**Density and volume per atom across a set of crystals of two elements**

VASP was used with SG4 to calculate density and volume per atom. The calculations cover 13 crystals of two elements. The table below gives the results. Unlike the other values, the mean atomic mass requires no calculation. The formula determines it.

```
crystal             mean atomic mass (u)  density (g/cm³)  volume per atom (Å³)
InAs (zinc blende)                 94.87             5.60                28.150
BaSi2 (CdI2 type)                  64.50             4.44                24.120
ZnTe (rock salt)                   96.49             7.15                22.412
ZnS (wurtzite)                     48.72             4.21                19.221
AlGa (Cmcm)                        48.35             4.49                17.872
AgAu (CsCl type)                  152.42            15.04                16.828
Nb2W (I4/mmm)                     123.22            12.17                16.809
NiSn (NiAs type)                   88.70             8.80                16.738
Al5Pd (I4/mcm)                     40.22             4.01                16.652
Nb3Pt4 (I4/mmm)                   151.29            15.50                16.207
CdPt3 (Cu3Au type)                174.41            18.41                15.730
ZnAu (P4/nmm)                     131.18            13.91                15.658
OsRe (Pmma)                       188.22            22.04                14.183
```

Crystals with a larger volume per atom mostly have a lower density. The tendency does not hold for every pair. For ZnTe, the volume per atom is larger than for Al5Pd (22.412 Å³ and 16.652 Å³), but the density is higher (7.15 g/cm³ and 4.01 g/cm³).

The mean atomic mass of ZnTe is 96.49 u. For Al5Pd it is 40.22 u. This difference makes ZnTe the denser crystal, even though its volume per atom is larger. The comparison of InAs with ZnS gives another exception. InAs reaches the larger volume per atom of the two, with 28.150 Å³ for InAs and 19.221 Å³ for ZnS. For density, the value of InAs is higher, with 5.60 g/cm³ for InAs and 4.21 g/cm³ for ZnS. InAs is the denser of the two crystals. Its volume per atom is larger than that of ZnS. Its atoms, however, are heavier on average, at 94.87 u compared with 48.72 u. The largest volume per atom in the table is that of InAs, 28.150 Å³. The smallest is that of OsRe, 14.183 Å³.